**Computed volume per atom and density for crystals of space group P6/mmm**

The following table summarizes the volume per atom and density of 20 crystals of space group P6/mmm, as calculated with the unnamed code at the r2SCAN+rVV10 level. The mean atomic mass is included for reference and is derived from the chemical formula rather than from the calculations.

| crystal | volume per atom (Å³) | mean atomic mass (u) | density (g/cm³) |
|---|---|---|---|
| Mn3CdGe2 | 17.2 | 70.41 | 6.81 |
| LaIr3Pb2 | 21.0 | 188.33 | 14.89 |
| Ni6MoSi6 | 11.5 | 47.43 | 6.85 |
| AgC6 | 13.1 | 25.71 | 3.25 |
| CdRe3Ge2 | 17.7 | 136.05 | 12.75 |
| NiC6 | 8.2 | 18.68 | 3.79 |
| NbSi2 | 14.5 | 49.69 | 5.70 |
| TiB2 | 8.5 | 23.16 | 4.54 |
| Co6MoSi6 | 11.3 | 47.54 | 7.01 |
| LaIr3Ge2 | 17.5 | 143.47 | 13.59 |
| MoO3 | 14.8 | 35.99 | 4.04 |
| PdC6 | 9.6 | 25.50 | 4.39 |
| CuC6 | 8.7 | 19.37 | 3.69 |
| LaZn3C2 | 13.6 | 59.85 | 7.33 |
| CaPd5 | 17.6 | 95.36 | 8.97 |
| Ti | 16.9 | 47.87 | 4.71 |
| Pd6MoSi6 | 14.6 | 69.46 | 7.91 |
| ZnC6 | 14.6 | 19.64 | 2.23 |
| ZrCo6Ge6 | 12.8 | 67.74 | 8.79 |
| Ru6MoSi6 | 13.9 | 66.99 | 7.98 |

The smallest volume per atom is obtained for NiC6, with 8.2 Å³, and the largest for LaIr3Pb2, with 21.0 Å³. Crystals with a higher mean atomic mass tend to have a larger volume per atom as well. An exception is found for ZrCo6Ge6 and MoO3. The mean atomic mass of ZrCo6Ge6 is higher (67.74 u against 35.99 u), yet its volume per atom is smaller (12.8 Å³ against 14.8 Å³). A mean volume per atom of 17.4 Å³ is obtained for the 3 crystals that contain lanthanum, and one of 13.3 Å³ for the remaining crystals.